For 11 crystals that contain boron, the table reports the Young's modulus, longitudinal speed of sound and maximum zone-centre phonon frequency without LO shift. All entries come from MACE-MPA-0 calculations that we run in MACE.

\begin{tabular}{lrrr}
\hline
crystal & Young's modulus (GPa) & longitudinal speed of sound (km/s) & max. phonon at Γ, no LO shift (cm⁻¹) \\
\hline
Al2GaBSb4 (Pmm2) & 62.75 & 4.301 & 388.1 \\
In4B2Sb3As3 (C2) & 50.78 & 3.704 & 396.4 \\
Al2BSb2As (Cm) & 73.54 & 4.837 & 441.5 \\
Al3B3AsP5 (Pmm2) & 104.52 & 6.754 & 458.1 \\
AlB2Sb2As (P3m1) & 106.16 & 5.379 & 458.2 \\
InBAsP (Pmn2\_1) & 73.61 & 4.560 & 460.6 \\
B5As2P3 (R3m) & 236.22 & 8.639 & 575.0 \\
TaB2 (I4\_1/amd) & 607.10 & 7.363 & 727.4 \\
B3AsPN (Cm) & 248.65 & 9.041 & 814.0 \\
B6Sb (R-3m) & 221.35 & 8.292 & 869.0 \\
BAsO4 (I-4) & 95.22 & 5.491 & 913.9 \\
\hline
\end{tabular}

The highest maximum zone-centre phonon frequency without LO shift belongs to BAsO4 (913.9 cm⁻¹) and the lowest maximum zone-centre phonon frequency without LO shift to Al2GaBSb4 (388.1 cm⁻¹). The maximum zone-centre phonon frequency without LO shift and the longitudinal speed of sound follow a common trend: where the maximum zone-centre phonon frequency without LO shift is higher, the longitudinal speed of sound is usually higher too.

One exception is BAsO4: its maximum zone-centre phonon frequency without LO shift is higher than that of B5As2P3 (913.9 cm⁻¹ against 575.0 cm⁻¹), yet its longitudinal speed of sound is lower (5.491 km/s against 8.639 km/s). With almost equal maximum zone-centre phonon frequency without LO shift, 458.1 cm⁻¹ for Al3B3AsP5 and 460.6 cm⁻¹ for InBAsP, the two crystals still differ clearly in longitudinal speed of sound: 6.754 km/s against 4.560 km/s.